## Point defects in crystals that contain zinc compared by change in volume per atom, maximum gap near the Fermi level and distance to the site's neighbours

The table lists change in volume per atom, maximum gap near the Fermi level and distance to the site's neighbours for 8 point defects in crystals that contain zinc, all computed with r2SCAN+D3(BJ) in the unnamed plane-wave code.

| crystal | crystal structure | defect | change in volume (%) | max. gap near the Fermi level (eV) | mean distance to neighbours (Å) |
|---|---|---|---|---|---|
| MgZnO2 | P-4m2 | Al-doped, cell of 32 atoms | 0.15 | 2.54 | 1.791 |
| ZnSn3O4 | I4mm | Ga-doped, cell of 32 atoms | -0.74 | 0.61 | 2.023 |
| InGaZnO4 | R3m | N-doped, cell of 28 atoms | 0.56 | 1.44 | 2.136 |
| ZnCu2SiSe4 | Pmn2_1 | Ga-doped, cell of 32 atoms | 0.69 | 1.03 | 2.395 |
| ZrZnN2 | P3m1 | P-doped, cell of 36 atoms | 2.64 | 2.14 | 2.464 |
| ZnSiP2 | I-42d | 10% Sn | 1.79 | 1.55 | 2.471 |
| ZnS | wurtzite | Ca-doped, cell of 36 atoms | 2.70 | 2.81 | 2.615 |
| ZnSnAs2 | I-42d | In-doped, cell of 32 atoms | 2.54 | 0.25 | 2.627 |

Ca-doped ZnS has the largest change in volume per atom (2.70 %), Ga-doped ZnSn3O4 the smallest (-0.74 %). A larger distance to the site's neighbours usually goes with a larger change in volume per atom.

Ga-doped ZnSn3O4 and Al-doped MgZnO2 go against this: Ga-doped ZnSn3O4 has the larger distance to the site's neighbours (2.023 Å vs 1.791 Å), yet its change in volume per atom is smaller (-0.74 % vs 0.15 %). Averaged over the 3 crystals that contain oxygen, the change in volume per atom is -0.01 %, against 2.07 % for the rest.